Listed here are the mean nearest-neighbour distance and lattice parameter c of 10 crystals of space group I4/mcm that contain tellurium. Each value was computed with r2SCAN in GPAW.

\begin{tabular}{lrr}
\hline
crystal & mean nearest-neighbour distance (Å) & c (Å) \\
\hline
GaCuTe2 & 2.7935 & 6.582 \\
GaAgTe2 & 2.8061 & 6.624 \\
LiGaTe2 & 2.8241 & 6.747 \\
GaHgTe2 & 2.8379 & 6.811 \\
NaGaTe2 & 2.8401 & 6.842 \\
AlTlTe2 & 2.8403 & 6.844 \\
LiInTe2 & 2.9808 & 7.153 \\
InTe & 3.0170 & 7.188 \\
KInTe2 & 3.0419 & 7.371 \\
RbInTe2 & 3.0527 & 7.442 \\
\hline
\end{tabular}

At 3.0527 Å, the mean nearest-neighbour distance of RbInTe2 is the largest here. The mean nearest-neighbour distance of GaCuTe2, 2.7935 Å, is the smallest. The order by lattice parameter c and the order by mean nearest-neighbour distance are identical, with no exception.